## Table of volume per atom and band gap for crystals with the zinc-blende structure that contain silver

This entry collects volume per atom and band gap of 6 crystals with the zinc-blende structure that contain silver, each obtained with PBE in the unnamed code.

```json
[
  {"crystal": "CsAg", "volume per atom (Å³)": 79.6, "band gap (eV)": 1.81},
  {"crystal": "AgI", "volume per atom (Å³)": 36.4, "band gap (eV)": 1.34},
  {"crystal": "AgCl", "volume per atom (Å³)": 27.8, "band gap (eV)": 1.29},
  {"crystal": "AgF", "volume per atom (Å³)": 20.4, "band gap (eV)": 0.26},
  {"crystal": "AgSb", "volume per atom (Å³)": 30.8, "band gap (eV)": 0.00},
  {"crystal": "AgS", "volume per atom (Å³)": 23.1, "band gap (eV)": 0.00}
]
```

The band gap tends to follow the volume per atom: a larger volume per atom usually comes with a larger band gap. The tendency does not hold for AgSb and AgF. With a larger volume per atom (30.8 Å³ against 20.4 Å³), AgSb still has a smaller band gap (0.00 eV against 0.26 eV). Volumes from PBE are usually a little larger than measured ones, which makes the densities slightly too low.